## Crystals of space group R-3c and their calculated maximum atomic spin moments

For 7 crystals of space group R-3c, the table gives the maximum atomic spin moments. These are calculated values, obtained with LDA in VASP 6.6.1. The crystal structures used here had been relaxed beforehand with PBEsol. The mean atomic mass column is read off the formula of each crystal and was not calculated.

```
crystal  mean atomic mass (u)  max. spin moment of an atom (μB)
VBO3                     21.9                               1.9
FeBO3                    22.9                               3.3
TiBO3                    21.3                               0.9
MnCO3                    23.0                               4.5
CrBO3                    22.2                               2.8
Fe2O3                    31.9                               0.9
NiCO3                    23.7                               1.4
```

In this table, the maximum atomic spin moment and the mean atomic mass show no clear relation to each other.